Maximum zone-centre phonon frequency without LO shift and band gap computed for crystals of space group P6_3/mmc

The maximum zone-centre phonon frequency without LO shift and band gap given here for 14 crystals of space group P6_3/mmc are results of r2SCAN calculations carried out with GPAW.

```json
[
  {"crystal": "Ir2Si", "max. phonon at Γ, no LO shift (cm⁻¹)": 357.59, "band gap (eV)": 0.00},
  {"crystal": "LiTaSe2", "max. phonon at Γ, no LO shift (cm⁻¹)": 406.52, "band gap (eV)": 0.80},
  {"crystal": "BaIn2P2", "max. phonon at Γ, no LO shift (cm⁻¹)": 270.44, "band gap (eV)": 0.43},
  {"crystal": "ScAl3C3", "max. phonon at Γ, no LO shift (cm⁻¹)": 841.39, "band gap (eV)": 0.31},
  {"crystal": "SrHCl", "max. phonon at Γ, no LO shift (cm⁻¹)": 1025.78, "band gap (eV)": 4.19},
  {"crystal": "ZrBeSi", "max. phonon at Γ, no LO shift (cm⁻¹)": 678.17, "band gap (eV)": 0.00},
  {"crystal": "LiTaTe2", "max. phonon at Γ, no LO shift (cm⁻¹)": 343.40, "band gap (eV)": 0.69},
  {"crystal": "Li3P", "max. phonon at Γ, no LO shift (cm⁻¹)": 491.86, "band gap (eV)": 1.11},
  {"crystal": "NaAuTe", "max. phonon at Γ, no LO shift (cm⁻¹)": 128.93, "band gap (eV)": 0.00},
  {"crystal": "K3Sb", "max. phonon at Γ, no LO shift (cm⁻¹)": 136.87, "band gap (eV)": 0.83},
  {"crystal": "Al", "max. phonon at Γ, no LO shift (cm⁻¹)": 346.30, "band gap (eV)": 0.00},
  {"crystal": "MoB2", "max. phonon at Γ, no LO shift (cm⁻¹)": 768.18, "band gap (eV)": 0.00},
  {"crystal": "BaAgBi", "max. phonon at Γ, no LO shift (cm⁻¹)": 121.53, "band gap (eV)": 0.00},
  {"crystal": "SrIn2P2", "max. phonon at Γ, no LO shift (cm⁻¹)": 285.56, "band gap (eV)": 0.74}
]
```

The maximum zone-centre phonon frequency without LO shift ranges from 121.53 cm⁻¹ for BaAgBi to 1025.78 cm⁻¹ for SrHCl. No clear relation between the maximum zone-centre phonon frequency without LO shift and the band gap is seen in this table.